This table gives calculated values of the work function and surface energy for 12 films that contain germanium. All values come from r2SCAN calculations run in the unnamed plane-wave code.

```
crystal          crystal structure    film  work function (eV)  surface energy (J/m²)
TiNiGe(110)           half-Heusler   5.9 Å               4.274                  2.408
HfNiGe(110)           half-Heusler   6.1 Å               4.206                  2.383
CoNiSiGe(010)               Pmn2_1   5.3 Å               4.790                  2.252
W2MoSi4Ge2(100)               Fmm2   9.2 Å               4.356                  2.155
TiNbSiGe(010)                   Cm   9.1 Å               4.224                  1.719
NiGe(001)                     Pnma   8.6 Å               4.618                  1.571
ZrFe6Ge4(0001)                R-3m   6.6 Å               5.111                  1.521
WGe2(101)                   I4/mmm  12.3 Å               4.926                  1.516
LaCo2Ge(11-20)                R-3m   6.1 Å               3.381                  1.412
LaNi2Ge2(100)               I4/mmm   6.2 Å               3.800                  1.409
IrRuSiGe(110)                 P4mm  10.3 Å               4.881                  1.202
SrAlGe(11-20)                P-6m2   8.6 Å               3.760                  0.881
```

For these crystals, knowing the surface energy tells you little about the work function.